Listed below are 12 crystals of space group P6_3/mmc with their minimum optical phonon frequency and elastic constant C33, all calculated in UPET 0.3.1 with PET-OMAD-S.

| crystal | min. optical phonon at Γ (cm⁻¹) | C33 (GPa) |
|---|---|---|
| AlMo3C2 | 55.4 | 332.72 |
| Sc2Ge | 127.2 | 164.06 |
| Li3P | 125.4 | 109.70 |
| Cd2Bi | 22.8 | 101.00 |
| Zn2Bi | -65.0 | 96.89 |
| Al3Sn | 53.3 | 90.70 |
| Na3P | 85.6 | 59.72 |
| KCuP | 52.9 | 59.21 |
| BaAgAs | 62.4 | 58.59 |
| Na3As | 59.9 | 52.44 |
| KCuTe | 39.3 | 33.63 |
| K3P | 56.9 | 33.02 |

In this table, the elastic constant C33 and the minimum optical phonon frequency show no clear relation. Phonon frequencies printed with a minus sign are imaginary. They show that the structure cannot remain stable in this form.